**Calculated effective electron mass, band gap and density of crystals that contain aluminium**

The following data cover 7 crystals that contain aluminium. For each crystal they give the effective electron mass, band gap and density, calculated with PBE in Quantum ESPRESSO.

```
crystal             electron mass (mₑ)  band gap (eV)  density (g/cm³)
LuYAl2O6 (I-42m)                 0.733            3.9            6.815
LiHf2AlO6 (Pmm2)                 0.500            2.3            6.263
Al4C3 (R-3m)                     0.345            1.3            2.928
Al4AsP3 (Amm2)                   0.311            1.3            2.663
LaSc2AlN4 (P2/m)                 0.271            0.4            5.015
GaAl3As4 (P-43m)                 0.141            1.0            3.959
Al2Ga4As3P3 (P3m1)               0.122            0.8            4.049
```

Across the table, the band gap is largest for LuYAl2O6 and smallest for LaSc2AlN4. The two values are 3.9 eV and 0.4 eV. In most cases, a larger band gap goes with a larger effective electron mass. One exception concerns GaAl3As4 and LaSc2AlN4. Of the two, GaAl3As4 has the larger band gap, at 1.0 eV compared with 0.4 eV. Its effective electron mass of 0.141 mₑ is nevertheless smaller than the 0.271 mₑ found for LaSc2AlN4.

A slight overestimate of volume is typical for PBE. The corresponding densities are slightly underestimated.